## Crystals of space group Cm that contain sulfur and their bulk modulus and density

We used UPET with PET-MAD-S 1.6 to calculate the bulk modulus and density of 8 crystals of space group Cm that contain sulfur. The table shows the values.

| crystal | bulk modulus (GPa) | density (g/cm³) |
|---|---|---|
| AlGaS3 | 77 | 3.36 |
| Zn3Cd2SeS4 | 66 | 4.67 |
| Mg4ZnCd3Se3S5 | 56 | 3.80 |
| Ge4TeSe2S5 | 52 | 4.75 |
| ZrSnSe2S2 | 40 | 4.69 |
| Na2Bi2TeS3 | 35 | 5.47 |
| Ga4Te2Se3S | 27 | 4.73 |
| Ge2SnTe2S | 26 | 5.53 |

Ge2SnTe2S has the highest density, at 5.53 g/cm³, and AlGaS3 the lowest, at 3.36 g/cm³. In general, a higher density goes with a lower bulk modulus, with some exceptions. The tendency does not hold for Zn3Cd2SeS4 and Mg4ZnCd3Se3S5. Although the density of Zn3Cd2SeS4 is higher (4.67 g/cm³ against 3.80 g/cm³), its bulk modulus is higher (66 GPa against 56 GPa). With almost equal densities (4.67 g/cm³ and 4.69 g/cm³), Zn3Cd2SeS4 and ZrSnSe2S2 still differ in bulk modulus: 66 GPa against 40 GPa.